Exercise: formation energy, Drude plasma energy and product of resistivity and mean free path for a set of crystals that contain platinum

We begin with a table of 6 crystals that contain platinum, giving the formation energy, Drude plasma energy and product of resistivity and mean free path of each as calculated with PBEsol in the program VASP 6.6.1.

```
crystal,formation energy (eV/atom),Drude plasma energy (eV),resistivity × mean free path (×10⁻¹⁶ Ω m²)
PtSnSb (Pmn2_1),-0.48,4.8,18.22
LaPt5 (P6/mmm),-0.74,4.9,10.62
Ga2PtRh (P4/mmm),-0.59,5.9,9.85
NiCu2Pt (C2/m),-0.10,5.8,8.25
Ni3Pt (Cu3Au type),-0.07,6.6,4.45
Pt3Ru (Imm2),0.10,5.2,6.65
```

At one end of the range of formation energies stands Pt3Ru, with 0.10 eV/atom. At the other end is LaPt5, with −0.74 eV/atom. The formation energy and the product of resistivity and mean free path broadly move in opposite directions: the crystals with a higher formation energy are, for the most part, those with a smaller product of resistivity and mean free path. This does not hold for every pair. Although the formation energy of PtSnSb (−0.48 eV/atom) is higher than that of LaPt5 (−0.74 eV/atom), the product of resistivity and mean free path of PtSnSb is larger: 18.22 ×10⁻¹⁶ Ω m² against 10.62 ×10⁻¹⁶ Ω m².